The table lists the change in volume per atom and density of states near the Fermi level of 12 point defects in crystals that contain boron, all calculated with PBEsol in GPAW 26.7.0.

| crystal | crystal structure | defect | change in volume (%) | DOS within 0.4 eV of the Fermi level (states/eV per atom) |
|---|---|---|---|---|
| InB3P4 | P-4m2 | 6.25% Se | 1.27 | 0.166 |
| AlB2 | P6/mmm | Fe-doped, cell of 24 atoms | -2.51 | 0.181 |
| ReB2 | P6_3/mmc | W-doped, cell of 24 atoms | 0.55 | 0.222 |
| LiB3C3 | Amm2 | Cl-doped, cell of 28 atoms | 5.26 | 0.256 |
| YSc3B8 | P6/mmm | C-doped, cell of 24 atoms | -1.52 | 0.293 |
| TaB2 | P6/mmm | Ti-doped, cell of 24 atoms | -0.89 | 0.302 |
| MnB2 | P6/mmm | Hf-doped, cell of 24 atoms | 4.71 | 0.343 |
| LuNi2B2C | I4/mmm | S-doped, cell of 30 atoms | 2.46 | 0.411 |
| FeB4 | Pnnm | 6.25% P | 5.01 | 0.435 |
| YCo2B2 | I4/mmm | Mn-doped, cell of 25 atoms | 0.97 | 0.458 |
| MoB2 | P6/mmm | Cr-doped, cell of 24 atoms | -1.37 | 0.518 |
| LuOs3B2 | P6/mmm | Al-doped, cell of 36 atoms | 2.34 | 0.613 |

We find no clear link between the density of states near the Fermi level and the change in volume per atom for this set of crystals. At the top of the change in volume per atom range stands Cl-doped LiB3C3 with 5.26 %. At the bottom stands Fe-doped AlB2 with -2.51 %.